Below are electron affinity and band gap for 14 films with (001) faces that contain oxygen. All numbers come from LDA calculations run in CP2K. All calculations start from structures relaxed with PBE.

| crystal | crystal structure | film | electron affinity (eV) | band gap (eV) |
|---|---|---|---|---|
| MgGeO3(001) | C2/m | 5.9 Å | 4.91 | 2.1 |
| TiO2(001) | Pnma | 13.6 Å | 4.51 | 2.3 |
| NaVO3(001) | C2/c | 11.2 Å | 4.34 | 2.8 |
| ZrTiO4(001) | P2/c | 10.3 Å | 4.30 | 2.2 |
| MgSiO3(001) | C2/m | 22.2 Å | 3.97 | 2.4 |
| MgZnO2(001) | I4_1/amd | 8.6 Å | 3.81 | 1.2 |
| MgTi2O5(001) | Cmcm | 5.1 Å | 3.72 | 2.6 |
| MgTiO3(001) | C2/m | 5.9 Å | 3.63 | 3.3 |
| Mg2ZnO3(001) | Immm | 13.6 Å | 3.34 | 1.2 |
| ZrO2(001) | I4_1/amd | 10.8 Å | 3.32 | 3.0 |
| PbSeO3(001) | P2_1/m | 12.8 Å | 2.97 | 3.1 |
| ScAlO3(001) | C2/m | 6.4 Å | 2.92 | 3.7 |
| Na2SO4(001) | Fddd | 12.5 Å | 2.72 | 4.4 |
| La2SO6(001) | C2/c | 16.1 Å | 1.08 | 4.0 |

Compare Mg2ZnO3(001) and ZrO2(001). Their electron affinities almost match (3.34 eV, 3.32 eV), while their band gaps differ clearly (1.2 eV, 3.0 eV). The band gap mostly runs against the electron affinity here, with some exceptions.

Not every pair fits. NaVO3(001) has 4.34 eV for the electron affinity and Mg2ZnO3(001) has 3.34 eV, but the band gap of NaVO3(001) (2.8 eV) is larger than that of Mg2ZnO3(001) (1.2 eV). Splitting the table, the 6 crystals that contain magnesium give a mean band gap of 2.1 eV, and the remaining ones 3.2 eV.